Table of band gap, ionisation energy and electron affinity for films that contain oxygen

Below are the band gap, ionisation energy and electron affinity for 11 films that contain oxygen. All values were calculated with PBEsol using VASP. The crystal structures were relaxed beforehand with PBE, a different method from the one used for these values.

```
crystal	crystal structure	film	band gap (eV)	ionisation energy (eV)	electron affinity (eV)
Y2O3(0001)	R-3c	5.1 Å	2.154	3.4	1.25
YScO3(11-20)	P3m1	3.5 Å	3.160	5.1	1.91
HfO2(001)	I4_1/amd	13.2 Å	3.467	6.0	2.50
AlBiO3(11-20)	R3c	8.1 Å	2.806	5.4	2.55
ZrHfO4(100)	I-4m2	4.0 Å	4.453	7.4	2.95
SnPbO2(11-20)	R3m	5.7 Å	1.019	4.4	3.36
HfSnO4(001)	P2_1/c	10.8 Å	2.175	6.7	4.54
SiO2(0001)	P3_121	5.5 Å	3.417	8.3	4.91
SiGeO4(100)	Cmmm	9.2 Å	2.184	7.8	5.65
GeO2(001)	P4_2/mnm	8.7 Å	0.408	7.1	6.66
TiSiO4(100)	Cmmm	9.4 Å	0.594	7.5	6.88
```

On the whole, the electron affinity is larger where the ionisation energy is higher. The tendency does not hold for HfO2(001) and SnPbO2(11-20): HfO2(001) has the higher ionisation energy, 6.0 eV against 4.4 eV, but a smaller electron affinity, 2.50 eV against 3.36 eV. At the top of the range of ionisation energy is SiO2(0001) with 8.3 eV. At the bottom is Y2O3(0001) with 3.4 eV. Grouping the crystals helps here: the 3 that contain silicon have a mean ionisation energy of 7.9 eV, the rest a mean of 5.7 eV. Take ZrHfO4(100) (ionisation energy 7.4 eV, electron affinity 2.95 eV) and TiSiO4(100) (ionisation energy 7.5 eV, electron affinity 6.88 eV): nearly the same ionisation energy, but clearly different electron affinity.